This table holds the densities of states near the Fermi level for 10 crystals of space group R3m. None of it is measured: the numbers were computed with PBE, using ABINIT 10.8.3. The atomic positions and cell shapes used here were obtained earlier with PBEsol. Unlike the other columns, the mean atomic mass is simply worked out from the formula.

```
crystal    mean atomic mass (u)  DOS within 0.2 eV of the Fermi level (states/eV per atom)
TaSi4C5                    35.3                                                       0.24
AlBSbN                     43.4                                                       0.14
Ti2Mo2C3                   46.2                                                       0.54
W2Si3C5                    51.2                                                       0.28
Si4Ge5Sn                   59.4                                                       0.06
Hf2Nb2VC5                  65.4                                                       0.34
HfMoCN                     75.1                                                       0.37
HfTaCN                     96.4                                                       0.29
WMoN                       97.9                                                       0.55
AuSbSe2                   119.2                                                       0.56
```

There is a rough trend in the table: a higher mean atomic mass mostly comes with a higher density of states near the Fermi level. For HfTaCN and Ti2Mo2C3 the rule breaks down. The mean atomic mass is 96.4 u for HfTaCN and 46.2 u for Ti2Mo2C3, while the density of states near the Fermi level is 0.29 states/eV per atom for HfTaCN and 0.54 states/eV per atom for Ti2Mo2C3, so the density of states near the Fermi level of HfTaCN is lower. For the 3 entries that contain molybdenum, the mean density of states near the Fermi level comes to 0.49 states/eV per atom. For all other entries it is 0.27 states/eV per atom. HfTaCN and WMoN have nearly the same mean atomic mass, 96.4 u and 97.9 u, but clearly different values of the density of states near the Fermi level, 0.29 states/eV per atom and 0.55 states/eV per atom. The density of states near the Fermi level ranges from 0.06 states/eV per atom for Si4Ge5Sn up to 0.56 states/eV per atom for AuSbSe2.